Calculated densities of states near the Fermi level of crystals of four elements

For 8 crystals of four elements, densities of states near the Fermi level were computed at the WC level using FLEUR MaX-R8.1 and are summarized in the table. All structures had been relaxed with r2SCAN prior to these calculations. Mean atomic mass is determined by the formula and was not computed.

```json
[
  {"crystal": "Nb3AlPtW3", "structure": "R3", "DOS within 0.2 eV of the Fermi level (states/eV per atom)": 1.2, "mean atomic mass (u)": 131.54},
  {"crystal": "TiIr3Ru3Mo", "structure": "P4mm", "DOS within 0.2 eV of the Fermi level (states/eV per atom)": 0.8, "mean atomic mass (u)": 127.96},
  {"crystal": "Pd2Pt3RuSi3", "structure": "Amm2", "DOS within 0.2 eV of the Fermi level (states/eV per atom)": 0.5, "mean atomic mass (u)": 109.27},
  {"crystal": "HfTaV2Ge2", "structure": "P4mm", "DOS within 0.2 eV of the Fermi level (states/eV per atom)": 0.4, "mean atomic mass (u)": 101.10},
  {"crystal": "Ta2Nb2VN5", "structure": "P-6m2", "DOS within 0.2 eV of the Fermi level (states/eV per atom)": 0.1, "mean atomic mass (u)": 66.87},
  {"crystal": "BaNaTa2O6", "structure": "P4/mmm", "DOS within 0.2 eV of the Fermi level (states/eV per atom)": 0.2, "mean atomic mass (u)": 61.82},
  {"crystal": "TaNbVN3", "structure": "Amm2", "DOS within 0.2 eV of the Fermi level (states/eV per atom)": 0.1, "mean atomic mass (u)": 61.14},
  {"crystal": "ZrNb2CN2", "structure": "P3m1", "DOS within 0.2 eV of the Fermi level (states/eV per atom)": 0.4, "mean atomic mass (u)": 52.84}
]
```

- In most cases the mean atomic mass is higher where the density of states near the Fermi level is higher.
- ZrNb2CN2 deviates from this trend: its density of states near the Fermi level (0.4 states/eV per atom) exceeds that of Ta2Nb2VN5 (0.1 states/eV per atom), yet its mean atomic mass (52.84 u) is lower than that of Ta2Nb2VN5 (66.87 u).
- The density of states near the Fermi level averages 0.2 states/eV per atom over the 4 entries that contain tantalum and 0.7 states/eV per atom over all other entries.